The table lists the formation energy and shear modulus of 14 crystals that contain carbon, as calculated with MACE-MPA-0 in MACE 0.3.16. No calculation is involved in the mean atomic mass, which is fixed by the formula.

| crystal | formation energy (eV/atom) | mean atomic mass (u) | shear modulus (GPa) |
|---|---|---|---|
| Ge4SnC (P2_1) | 0.315 | 70.2 | 24.7 |
| Ge7C (Amm2) | 0.280 | 65.1 | 31.3 |
| Si12SnC3 (P3m1) | 0.274 | 30.7 | 34.6 |
| HfSi5C6 (Pm) | −0.099 | 32.6 | 69.1 |
| NbV2CN2 (Pm) | −0.586 | 39.1 | 77.6 |
| Ti8C3N (C222) | −0.821 | 36.1 | 95.4 |
| Fe3C2 (Pnma) | 0.149 | 38.3 | 105.3 |
| Nb3WC2N2 (Pm) | −0.496 | 64.3 | 121.5 |
| Zr3C2N (P6_322) | −1.087 | 52.0 | 142.5 |
| Zr4Hf2C3N3 (C2/m) | −1.277 | 66.7 | 145.9 |
| Ti3MoCN3 (Amm2) | −1.238 | 36.7 | 146.1 |
| TaVC2 (P-3m1) | −0.296 | 64.0 | 165.6 |
| Zr7C3N4 (C2/m) | −1.433 | 52.2 | 174.8 |
| Ta2Nb5C7 (C2/m) | −0.576 | 65.0 | 189.1 |

Crystals with a higher shear modulus mostly have a lower formation energy. An exception is seen for TaVC2 and Ti8C3N: TaVC2 has the higher shear modulus of the two (165.6 GPa against 95.4 GPa), yet its formation energy is higher (−0.296 eV/atom against −0.821 eV/atom). The shear modulus ranges from 24.7 GPa for Ge4SnC to 189.1 GPa for Ta2Nb5C7.

Calculations of this kind do not establish that every one of these crystals can be made. Some of them exist only on paper.